## Data set: volume per atom and longitudinal speed of sound of crystals of two elements

We calculate the volume per atom and longitudinal speed of sound of 14 crystals of two elements with PBEsol, running Quantum ESPRESSO, and collect the results in this table. We derive the mean atomic mass from the chemical formula, not from the calculations.

| crystal | volume per atom (Å³) | longitudinal speed of sound (km/s) | mean atomic mass (u) |
|---|---|---|---|
| NiO (R-3m) | 8.74 | 6.772 | 37 |
| Cu3N (ReO3 type) | 13.34 | 5.488 | 51 |
| Al2Os (I4/mmm) | 13.76 | 6.390 | 81 |
| GaPd (CsCl type) | 14.37 | 4.458 | 88 |
| HfN (zinc blende) | 14.41 | 5.408 | 96 |
| NbMo3 (Cmmm) | 15.77 | 6.341 | 95 |
| Ti3Al (P6_3/mmc) | 16.13 | 6.788 | 43 |
| Al3Ag (I4/mmm) | 16.43 | 5.139 | 47 |
| Si3Sn (P-4m2) | 23.20 | 6.138 | 51 |
| Au2S (Pn-3m) | 24.02 | 2.958 | 142 |
| ScBi (rock salt) | 26.15 | 3.701 | 127 |
| AgBr (zinc blende) | 28.95 | 2.781 | 94 |
| NaP3 (R-3m) | 30.42 | 3.130 | 29 |
| Sr2Si (Pnma) | 31.98 | 3.966 | 68 |

A larger volume per atom generally goes with a lower longitudinal speed of sound in this table. Ti3Al breaks the pattern relative to Cu3N. Its volume per atom is larger (16.13 Å³ against 13.34 Å³), while its longitudinal speed of sound is higher (6.788 km/s against 5.488 km/s). A further exception involves Si3Sn and GaPd. Si3Sn has the larger volume per atom (23.20 Å³ against 14.37 Å³), but its longitudinal speed of sound is higher (6.138 km/s against 4.458 km/s). Ti3Al has the highest longitudinal speed of sound in the table, at 6.788 km/s, and AgBr has the lowest, at 2.781 km/s. Nearly equal volumes per atom (16.13 Å³ for Ti3Al, 16.43 Å³ for Al3Ag) go with clearly different longitudinal speeds of sound (6.788 km/s and 5.139 km/s). The mean longitudinal speed of sound is 6.106 km/s among the 3 crystals that contain aluminium and 4.649 km/s among the others.